# Volume per atom and formation energy of crystals of space group C2

Here are 13 crystals of space group C2. The volume per atom and formation energy in each row come from PBEsol calculations run in VASP.

```json
[
  {"crystal": "Hf3Si2Ge2SnO16", "volume per atom (Å³)": 9.96, "formation energy (eV/atom)": -2.735},
  {"crystal": "AuSbP2O7", "volume per atom (Å³)": 13.47, "formation energy (eV/atom)": -1.621},
  {"crystal": "MgZn2Cd3O6", "volume per atom (Å³)": 13.90, "formation energy (eV/atom)": -1.432},
  {"crystal": "Si3SeO8", "volume per atom (Å³)": 14.43, "formation energy (eV/atom)": -2.250},
  {"crystal": "Al3Mo3SiGe2", "volume per atom (Å³)": 14.55, "formation energy (eV/atom)": -0.361},
  {"crystal": "Al5Sb2AsN2", "volume per atom (Å³)": 18.37, "formation energy (eV/atom)": -0.473},
  {"crystal": "CrSiPb", "volume per atom (Å³)": 18.64, "formation energy (eV/atom)": 0.323},
  {"crystal": "Hf3Si3P8", "volume per atom (Å³)": 19.31, "formation energy (eV/atom)": -0.378},
  {"crystal": "Ga2Cu2TeS3", "volume per atom (Å³)": 20.19, "formation energy (eV/atom)": -0.486},
  {"crystal": "Li2Ga2SeS3", "volume per atom (Å³)": 20.48, "formation energy (eV/atom)": -1.000},
  {"crystal": "In2Cu2TeS3", "volume per atom (Å³)": 22.72, "formation energy (eV/atom)": -0.415},
  {"crystal": "In2Ag2TeSe3", "volume per atom (Å³)": 28.66, "formation energy (eV/atom)": -0.328},
  {"crystal": "Al2GaIn3Sb6", "volume per atom (Å³)": 31.72, "formation energy (eV/atom)": -0.083}
]
```

Crystals with a larger volume per atom mostly have a higher formation energy too. Li2Ga2SeS3 and Al3Mo3SiGe2 go against this. Li2Ga2SeS3 has the larger volume per atom, 20.48 Å³ to 14.55 Å³, while its formation energy of -1.000 eV/atom is lower than the -0.361 eV/atom of Al3Mo3SiGe2. Compare In2Cu2TeS3 with CrSiPb as well. The volume per atom is larger for In2Cu2TeS3 (22.72 Å³) than for CrSiPb (18.64 Å³), and still the formation energy of In2Cu2TeS3 is lower: -0.415 eV/atom against 0.323 eV/atom. The volume per atom ranges from 9.96 Å³ for Hf3Si2Ge2SnO16 up to 31.72 Å³ for Al2GaIn3Sb6. Same volume per atom within a small margin, 14.43 Å³ for Si3SeO8 and 14.55 Å³ for Al3Mo3SiGe2, but a clear gap in formation energy: -2.250 eV/atom and -0.361 eV/atom.